# Calculated work function and density of states near the Fermi level for films with (001) faces

Below you will find work function and density of states near the Fermi level of 10 films with (001) faces. The numbers come from PW91 calculations run in GPAW. The crystal structures had been relaxed beforehand with PBE.

```
crystal        crystal structure                     film  work function (eV)  DOS within 0.2 eV of the Fermi level (states/eV per atom)
Pt4Ir(001)                  I4/m                    7.9 Å                 5.7                                                        1.6
FeB(001)                       –    7 Å, B at the surface                 5.0                                                        0.8
TiMoC2(001)                    –   9 Å, Mo at the surface                 3.9                                                        0.6
Ga2Fe5B3(001)                  –   7 Å, Ga at the surface                 4.3                                                        0.7
HfTiC2(001)                    –   9 Å, Hf at the surface                 3.9                                                        0.2
ZrTiC2(001)                    –   9 Å, Zr at the surface                 3.6                                                        0.2
TiTaSi4(001)                   –   9 Å, Ta at the surface                 4.2                                                        0.7
CoNiPt(001)                    –  13 Å, Pt at the surface                 5.0                                                        1.2
AuSn4(001)                  Ccce                    6.6 Å                 4.0                                                        0.4
Rh(001)                      fcc                    7.7 Å                 5.1                                                        2.1
```

Sorting by density of states near the Fermi level mostly sorts by work function as well: crystals with a higher density of states near the Fermi level generally show a larger work function. TiMoC2(001) and AuSn4(001) are a case where it does not hold. TiMoC2(001) has 0.6 states/eV per atom for density of states near the Fermi level and AuSn4(001) has 0.4 states/eV per atom, yet the work function of TiMoC2(001) is smaller, at 3.9 eV against 4.0 eV. For density of states near the Fermi level, the mean is 0.3 states/eV per atom across the 3 crystals that contain carbon and 1.1 states/eV per atom across the others.